**Sheets that contain arsenic and their calculated energy above the bulk, band gap, layer spacing and mean nearest-neighbour distance**

The table below gives energy above the bulk, band gap, layer spacing and mean nearest-neighbour distance for 10 sheets that contain arsenic. All values were obtained from PBE+D3(BJ) calculations carried out in the unnamed plane-wave code.

| crystal | form | energy above the bulk (J/m²) | band gap (eV) | layer spacing (Å) | mean nearest-neighbour distance (Å) |
|---|---|---|---|---|---|
| As2O3 | 2 layers | 0.3 | 3.99 | 6.465 | 1.8118 |
| AsPS3 | 4 layers | 0.4 | 1.69 | 4.716 | 2.1690 |
| GeAsSe | 3 layers | 0.4 | 1.56 | 5.810 | 2.4113 |
| Hg3AsSe3SI | 2 layers | 0.4 | 1.25 | 4.930 | 2.5247 |
| LuTlAsCl | 2 layers | 0.3 | 1.03 | 8.121 | 2.8179 |
| As2Te3 | 4 layers | 0.6 | 0.44 | 7.002 | 2.7446 |
| In2Bi2As3Br3 | 3 layers | 0.5 | 0.00 | 9.872 | 2.7443 |
| Sb4As3Br3 | 2 layers | 0.4 | 0.00 | 9.456 | 2.8063 |
| As4P3I3 | 2 layers | 0.4 | 0.00 | 7.241 | 2.4605 |
| TaAsCl | 3 layers | 0.6 | 0.00 | 6.954 | 2.5842 |

Among these crystals, In2Bi2As3Br3 has the largest layer spacing, 9.872 Å, and AsPS3 the smallest, 4.716 Å. Crystals with a larger layer spacing tend to have a smaller band gap, although the trend is not strict. Compared with TaAsCl, LuTlAsCl has a larger layer spacing (8.121 Å versus 6.954 Å) but a band gap that is larger (1.03 eV versus 0.00 eV), contrary to the general tendency.